Calculated values of volume per atom and shear modulus are given below for 7 crystals that contain silicon. All were obtained with SevenNet-0 in SevenNet 0.13.0.

```
crystal,structure,volume per atom (Å³),shear modulus (GPa)
SiGe8Sn,Cm,24.46,13.03
NiSiGe,P4/nmm,14.64,20.72
WMoSi4,Cmmm,13.67,60.50
Mg4SiGeSn2N8,P1,12.88,69.33
LuScSi2O7,C2/m,12.25,64.79
Mg3In2SiO8,Cm,11.77,54.42
Si2GeSnO8,Pm,9.53,131.76
```

The volume per atom and the shear modulus tend to move in opposite directions, a larger volume per atom usually being accompanied by a lower shear modulus. One departure from this is found for Mg4SiGeSn2N8 compared with Mg3In2SiO8. The volume per atom is larger for Mg4SiGeSn2N8 (12.88 Å³ against 11.77 Å³), but the shear modulus is higher (69.33 GPa against 54.42 GPa). At the ends of the range of the shear modulus stand Si2GeSnO8 (131.76 GPa) and SiGe8Sn (13.03 GPa). These results do not show that every crystal listed can be made. Some of them exist only on paper.